Comparing elastic constant C44, maximum zone-centre phonon frequency without LO shift and elastic constant C13 among crystals of space group P4/mmm that contain oxygen

For 10 crystals of space group P4/mmm that contain oxygen, the elastic constant C44, maximum zone-centre phonon frequency without LO shift and elastic constant C13 were computed with SevenNet-l3i5. The program used was SevenNet 0.13.0. The table summarises the results.

```
crystal     C44 (GPa)  max. phonon at Γ, no LO shift (cm⁻¹)  C13 (GPa)
SrNb2PbO6        40.2                                   561         84
SrZrAl2O6       122.6                                   873        114
Sr2NbAlO6        96.3                                   733         98
Ca3HgO4          54.0                                   488         66
LaTi2BiO6        19.1                                   645        104
Sr3Ti2NbO9       73.7                                   612         92
NaLaTi2O6        76.7                                   752        122
LaYAl2O6        135.3                                   746        137
Nb4TlO5F         31.7                                   513         38
NaYPb2O6         30.0                                   598         72
```

When we compare elastic constant C13 and maximum zone-centre phonon frequency without LO shift, we find that the two tend to rise together: a higher elastic constant C13 mostly goes with a higher maximum zone-centre phonon frequency without LO shift. Not every crystal fits this picture. For LaYAl2O6 the elastic constant C13 is 137 GPa, which is higher than the 114 GPa of SrZrAl2O6, but for SrZrAl2O6 the maximum zone-centre phonon frequency without LO shift is 873 cm⁻¹, and that of LaYAl2O6, 746 cm⁻¹, is lower. Of the crystals in the table, LaYAl2O6 has the highest elastic constant C13, 137 GPa, and Nb4TlO5F has the lowest, 38 GPa. If we separate the 3 crystals that contain lanthanum from the rest, we find an average elastic constant C13 of 121 GPa for this group and 81 GPa for the remaining crystals.